Band gaps in a set of crystals of space group Cmcm that contain oxygen

For 13 crystals of space group Cmcm that contain oxygen, the band gaps were calculated with PBEsol using GPAW 26.7.0, and the results are given below. The calculations used crystal structures that had been relaxed beforehand with r2SCAN. The mean atomic mass is taken from the formula, so it is not an output of the calculations.

```
crystal    band gap (eV)  mean atomic mass (u)
CaSO4              6.042                  22.7
Al2SiO5            5.662                  20.3
CaHf2O5            4.721                  59.6
BaSrZr2O6          3.346                  50.3
BaZr2PbO6          2.915                  62.3
CaTi2O5            2.863                  27.0
MgGeO3             2.769                  29.0
MgSnO3             1.910                  38.2
Ga2O3              1.379                  37.5
WO3                1.306                  58.0
CrHO2              0.849                  21.3
Cu2O               0.484                  47.7
MnSeO4             0.376                  33.0
```

The band gap of CaSO4, 6.042 eV, is the largest value in the table, and that of MnSeO4, 0.376 eV, is the smallest. In this table, the mean atomic mass and the band gap show no clear relation. The 3 crystals that contain calcium have a mean band gap of 4.542 eV, while the others have one of 2.100 eV.